Lattice thermal conductivity at 300 K, maximum zone-centre phonon frequency without LO shift and formation energy of crystals of three elements

The lattice thermal conductivity at 300 K, maximum zone-centre phonon frequency without LO shift and formation energy shown here were calculated for 6 crystals of three elements with the unnamed plane-wave code at the PBEsol level.

```
crystal,structure,lattice thermal conductivity at 300 K (W/(m K)),"max. phonon at Γ, no LO shift (cm⁻¹)",formation energy (eV/atom)
AlGa3P4,R3m,49.9,446.3,-0.45
Mg2Cd3Te5,R3m,4.6,268.0,-0.56
Si3GeO8,Cmmm,44.2,899.1,-2.51
InCuTe2,I-42d,8.5,180.1,-0.22
Cd2TeSe,I-42d,4.8,181.6,-0.47
InCuSe2,P-4m2,8.5,206.6,-0.40
```

A higher formation energy tends to come with a lower maximum zone-centre phonon frequency without LO shift. The trend does not always hold. AlGa3P4 has a higher formation energy than Mg2Cd3Te5 (-0.45 eV/atom against -0.56 eV/atom), yet its maximum zone-centre phonon frequency without LO shift is higher: 446.3 cm⁻¹ compared with 268.0 cm⁻¹. The 3 crystals that contain tellurium have a mean maximum zone-centre phonon frequency without LO shift of 209.9 cm⁻¹, the others one of 517.3 cm⁻¹.